Below are the elastic constant C13 and minimum optical phonon frequency for 11 crystals of two elements, calculated with MEAM as implemented in LAMMPS 22 Jul 2025.

| crystal | structure | C13 (GPa) | min. optical phonon at Γ (cm⁻¹) |
|---|---|---|---|
| Ti7V | P-6m2 | 74.7 | 52.45 |
| Al3Fe4 | I4/mmm | 99.7 | 100.91 |
| CuAg | R-3m | 111.2 | 129.35 |
| CoCu3 | R-3m | 112.6 | 78.67 |
| FePd | WC type | 125.0 | 102.68 |
| Co5Cu | P-3m1 | 130.1 | 69.97 |
| Co5Cu | P-6m2 | 130.8 | 68.85 |
| CoCu2 | I4/mmm | 136.5 | 146.83 |
| Cu3Pt2 | R-3m | 143.1 | 55.33 |
| Co7Pd3 | P3m1 | 173.2 | 47.22 |
| Pd4Mo | I4/m | 191.3 | 122.66 |

Of all the entries, CoCu2 shows the highest minimum optical phonon frequency (146.83 cm⁻¹) and Co7Pd3 the lowest (47.22 cm⁻¹). In this table the minimum optical phonon frequency and the elastic constant C13 show no clear relation to each other.